Below are 8 crystals of space group P3m1 that contain arsenic with their mean nearest-neighbour distance, maximum zone-centre phonon frequency without LO shift and density. Each value was computed in VASP at the PBEsol level.

\begin{tabular}{lrrr}
\hline
crystal & mean nearest-neighbour distance (Å) & max. phonon at Γ, no LO shift (cm⁻¹) & density (g/cm³) \\
\hline
GaBSbAs & 2.263 & 711.3 & 5.9 \\
InBSbAs & 2.286 & 700.0 & 6.3 \\
SrZnCdAs2 & 2.725 & 191.7 & 5.8 \\
In4SbAs3 & 2.661 & 212.5 & 5.6 \\
Al3SbAsN & 2.224 & 655.3 & 4.1 \\
AlBSbAs & 2.312 & 539.0 & 4.8 \\
GaAsN2 & 1.935 & 736.8 & 5.0 \\
Ga6Sb3AsP2 & 2.473 & 349.4 & 5.2 \\
\hline
\end{tabular}

Top of the range in maximum zone-centre phonon frequency without LO shift: GaAsN2, 736.8 cm⁻¹. Bottom: SrZnCdAs2, 191.7 cm⁻¹. In most cases, where the maximum zone-centre phonon frequency without LO shift is higher, the mean nearest-neighbour distance is smaller. Compare GaBSbAs and Al3SbAsN. GaBSbAs has the higher maximum zone-centre phonon frequency without LO shift, 711.3 cm⁻¹ against 655.3 cm⁻¹. Its mean nearest-neighbour distance, 2.263 Å, is still larger than the 2.224 Å of Al3SbAsN. One element changes down a group: AlBSbAs 539.0 cm⁻¹, GaBSbAs 711.3 cm⁻¹, InBSbAs 700.0 cm⁻¹. The maximum zone-centre phonon frequency without LO shift does not move in one direction throughout.